**Computed band gaps, crystals that contain lithium**

The table below lists the band gaps of 11 crystals that contain lithium, which we calculate with LAK in VASP. We take the structures from an earlier relaxation with HSE06. We take the mean atomic mass from the formula, not from the calculations.

| crystal | band gap (eV) | mean atomic mass (u) |
|---|---|---|
| Li2O (antifluorite) | 6.018 | 9.96 |
| KLi7O4 (P-43m) | 5.091 | 12.64 |
| K5Li3O4 (P-43m) | 2.585 | 23.36 |
| K7LiO4 (P-43m) | 2.171 | 28.72 |
| Li9BiSb2 (Immm) | 0.799 | 42.91 |
| LiTaO3 (R3c) | 4.540 | 47.18 |
| LiNbSe3 (R3c) | 1.028 | 67.35 |
| Li2HgSiSe4 (Ama2) | 1.751 | 69.80 |
| Li2HgSiSe4 (I-42m) | 1.893 | 69.80 |
| Li2TaNbSe6 (R3) | 1.062 | 76.16 |
| LiTaSe3 (R3c) | 1.164 | 84.96 |

Li2O shows the largest band gap in the table, at 6.018 eV, while Li9BiSb2 has the smallest, at 0.799 eV. Crystals with a higher mean atomic mass mostly have a smaller band gap. Compare Li2HgSiSe4 (Ama2) with Li9BiSb2: Li2HgSiSe4 (Ama2) has the higher mean atomic mass, 69.80 u against 42.91 u, while its band gap of 1.751 eV is larger than the 0.799 eV of Li9BiSb2. A mean band gap of 4.081 eV holds for the 5 crystals that contain oxygen, against 1.283 eV for the remaining ones.